We calculated the quasiparticle mass enhancement and maximum instantaneous d-shell moment for 10 crystals that contain molybdenum using PBEsol+DMFT in w2dynamics 1.1.5 on the bands of Quantum ESPRESSO 7.5, and the results are gathered in the table. The geometries used here come from an earlier relaxation with r2SCAN, not with the method that produced the tabulated values. The calculations assume a paramagnet at 600 K. The mean atomic mass column is derived from the formula and is not a computed property.

```
crystal,structure,mass enhancement,mean atomic mass (u),max. instantaneous moment of a d shell (μB)
CrMoP2,P-3m1,1.317,52,2.0
HfNbMo2N4,P4/mmm,1.243,65,1.7
AlMoO4,Cmmm,1.151,31,1.6
AlMo,Cmmm,1.116,61,1.7
HfWMoN3,Imm2,1.090,83,1.7
Ta2WMoN4,Pmm2,1.059,87,1.7
WMo,P4/nmm,1.052,140,1.7
WMo,Fd-3m,1.047,140,1.7
TaMo,Cmmm,1.046,138,1.7
Ta2WMoC4,Pmm2,1.015,86,1.7
```

As a rough rule in this set, the higher the mean atomic mass, the smaller the quasiparticle mass enhancement, with some pairs breaking the pattern. WMo (P4/nmm) runs against this trend. Its mean atomic mass is higher than that of Ta2WMoC4 (140 u against 86 u), yet its quasiparticle mass enhancement is larger (1.052 against 1.015).